Each of the 14 germanium vacancies in the table was calculated with GFN1-xTB using tblite 0.8.0, and the columns give their outward shift of the neighbours and maximum shift of a host atom.

| crystal | crystal structure | defect | mean outward shift of neighbours (Å) | max. shift of a host atom (Å) |
|---|---|---|---|---|
| SiGe2 | F222 | Ge vacancy (next to 4 Si), −1% biaxial strain in the (110) plane, cell of 29 atoms | -0.438 | 0.5 |
| GeC | P-6m2 | Ge vacancy, cell of 35 atoms | 0.229 | 0.2 |
| Si3Ge5 | Cm | Ge vacancy (site 10 of 10), cell of 31 atoms | -0.108 | 0.2 |
| Si6GeSn | Pm | Ge vacancy, cell of 31 atoms | -0.465 | 1.3 |
| Ge3C | P-4m2 | Ge vacancy (next to 2 C and 2 Ge), cell of 31 atoms | 0.011 | 0.3 |
| Si3Ge2SnC2 | R3m | Ge vacancy (3-fold site), cell of 31 atoms | -0.514 | 0.5 |
| SiGe2Sn3 | P3m1 | Ge vacancy (next to 1 Ge and 3 Sn), cell of 23 atoms | -0.555 | 0.7 |
| Ge5Sn | P2/m | Ge vacancy (site 1 of 5), cell of 23 atoms | -0.522 | 2.1 |
| Si4Ge5Sn | Imm2 | Ge vacancy (next to 4 Si), cell of 29 atoms | -0.623 | 2.3 |
| SiGe3 | R-3m | Ge vacancy (site 2 of 3), +1% biaxial strain in the (0001) plane, cell of 31 atoms | -0.104 | 0.2 |
| Si5Ge3 | R3m | Ge vacancy (site 3 of 3), cell of 31 atoms | -0.156 | 0.2 |
| SiGe7 | P3m1 | Ge vacancy (site 6 of 7), cell of 31 atoms | -0.096 | 0.1 |
| Ge3Sn | Cm | Ge vacancy (site 8 of 9), cell of 23 atoms | -0.056 | 0.4 |
| SiGe11 | Cm | Ge vacancy (site 3 of 11), cell of 23 atoms | -0.048 | 0.2 |

The outward shift of the neighbours ranges from -0.623 Å for the Ge vacancy in Si4Ge5Sn to 0.229 Å for the Ge vacancy in GeC. As a rule, though not always, a crystal with a larger maximum shift of a host atom has a smaller outward shift of the neighbours. The trend does not hold for the Ge vacancy in Ge3Sn and the Ge vacancy in Si5Ge3. With 0.4 Å, the Ge vacancy in Ge3Sn has the larger maximum shift of a host atom (against 0.2 Å for the Ge vacancy in Si5Ge3), but its outward shift of the neighbours is larger: -0.056 Å against -0.156 Å. Among the entries, 6 crystals contain tin. Their outward shift of the neighbours averages -0.456 Å, while the others average -0.089 Å.